## Poisson's ratio, bulk modulus, density of states near the Fermi level and longitudinal speed of sound for a set of crystals of two elements

Calculations with PBEsol in SIESTA 5.4.2 give the Poisson's ratio, bulk modulus, density of states near the Fermi level and longitudinal speed of sound for each of the 12 crystals of two elements in the table.

```
crystal,structure,Poisson's ratio,bulk modulus (GPa),DOS within 0.2 eV of the Fermi level (states/eV per atom),longitudinal speed of sound (km/s)
YPd3,Cu3Au type,0.3095,145,0.5,4.754
WSi2,I4/mmm,0.1649,229,0.1,7.064
Cu3Ge,Cu3Au type,0.3464,144,0.3,4.868
AlNi,P4/mmm,0.2976,187,0.4,7.084
MgIn3,Cu3Au type,0.4051,45,0.4,2.990
TiRu,CsCl type,0.2865,238,0.3,6.713
NbGe2,I4/mmm,0.1803,155,0.3,6.280
TaN,WC type,0.2160,366,0.0,6.819
TiSi,Pnma,0.2250,154,0.3,8.236
YS,rock salt,0.2910,104,0.4,5.886
Cd3Ni,Cu3Au type,0.3555,104,0.4,3.951
Si2Pb,P3m1,0.2595,56,0.1,4.212
```

The Poisson's ratio mostly follows the density of states near the Fermi level: crystals with a higher density of states near the Fermi level generally show a higher Poisson's ratio. Compare NbGe2 with Si2Pb: the density of states near the Fermi level is higher for NbGe2 (0.3 states/eV per atom) than for Si2Pb (0.1 states/eV per atom), while the Poisson's ratio of NbGe2 (0.1803) is lower than that of Si2Pb (0.2595). This is an exception to the tendency. The Poisson's ratio ranges from 0.1649 for WSi2 to 0.4051 for MgIn3. Among the crystals, 3 contain silicon. Their mean Poisson's ratio is 0.2165, while the other crystals have a mean of 0.2987.